## Table of elastic constant C33 and longitudinal speed of sound for crystals that contain arsenic

Here are 18 crystals that contain arsenic with their elastic constant C33 and longitudinal speed of sound, calculated with PBEsol using the unnamed code. Keep in mind that some of these crystals exist only on paper, and the calculations say nothing about whether each one can be made.

| crystal | structure | C33 (GPa) | longitudinal speed of sound (km/s) |
|---|---|---|---|
| CdPbAs2 | I-42d | 65.75 | 3.35 |
| BaAgAs | P6_3/mmc | 66.71 | 3.80 |
| BaSrAsCl | P4/mmm | 102.33 | 3.87 |
| SrCa2As2 | P-3m1 | 44.23 | 4.39 |
| Zn2AsH | P4/mmm | 140.03 | 4.42 |
| AlGa2In3As6 | P31m | 127.50 | 4.42 |
| GaIn3As2P2 | P-4m2 | 92.70 | 4.54 |
| GaIn2As2N | I-4m2 | 102.45 | 4.56 |
| AlGaInAs3 | P6_3mc | 136.95 | 4.71 |
| Ga4SbAs2P | P-42m | 105.36 | 4.84 |
| AlGa4As5 | R3m | 142.25 | 5.04 |
| AgAsN2 | I-42d | 177.16 | 5.47 |
| AlAs | wurtzite | 147.07 | 5.76 |
| Al6SbAs3P2 | P3m1 | 148.37 | 5.96 |
| Al4SbAsP2 | I-42m | 107.43 | 6.14 |
| Al5GaAs3N3 | P3m1 | 190.02 | 6.29 |
| Al5AsP3N | R3m | 189.34 | 7.08 |
| Nb2V2Si4As3P | I4mm | 353.95 | 7.13 |

- Where the longitudinal speed of sound is higher, the elastic constant C33 tends to be higher too.
- Against this, Ga4SbAs2P has a higher longitudinal speed of sound than Zn2AsH (4.84 km/s against 4.42 km/s), while its elastic constant C33 is lower: 105.36 GPa against 140.03 GPa.
- Al5AsP3N and Nb2V2Si4As3P have nearly the same longitudinal speed of sound (7.08 km/s and 7.13 km/s), but clearly different values of the elastic constant C33: 189.34 GPa against 353.95 GPa.
- Averaged over the 6 crystals that contain phosphorus, the longitudinal speed of sound comes to 5.95 km/s. For the rest it is 4.67 km/s.
- The highest longitudinal speed of sound belongs to Nb2V2Si4As3P (7.13 km/s), while CdPbAs2 has the lowest (3.35 km/s).